Results for crystals of space group I-4m2 that contain palladium: lattice parameter a, bulk modulus and shear modulus

Listed below are 11 crystals of space group I-4m2 that contain palladium together with their lattice parameter a, bulk modulus and shear modulus. These values were obtained from MACE-MPA-0 calculations in MACE.

```
crystal    a (Å)  bulk modulus (GPa)  shear modulus (GPa)
FePdB2      3.06               220.8                   67
MnNi2Pd     3.69               158.2                   70
FeCoPd2     3.79               175.2                   58
HfCoPdSi2   3.81               187.3                   71
Ni3Pd3Sb2   3.96               141.2                   43
Cu3Pd3Sb2   3.96               114.5                   29
Pd3Pt3Sb2   4.06               168.8                   32
Ag3Pd3Sb2   4.07                98.8                   21
CaCoPdAs2   4.14                72.6                   23
BaCoPdAs2   4.15                54.4                   24
SrFePdGe2   4.28                69.8                   37
```

In general, crystals with a higher bulk modulus have a smaller lattice parameter a, although the relation is not strict. This does not hold for HfCoPdSi2 and MnNi2Pd. The bulk modulus is 187.3 GPa for HfCoPdSi2 and 158.2 GPa for MnNi2Pd, whereas the lattice parameter a is 3.81 Å for HfCoPdSi2 and 3.69 Å for MnNi2Pd, so that the lattice parameter a of HfCoPdSi2 is larger. The largest lattice parameter a in the table belongs to SrFePdGe2 (4.28 Å). The smallest belongs to FePdB2 (3.06 Å).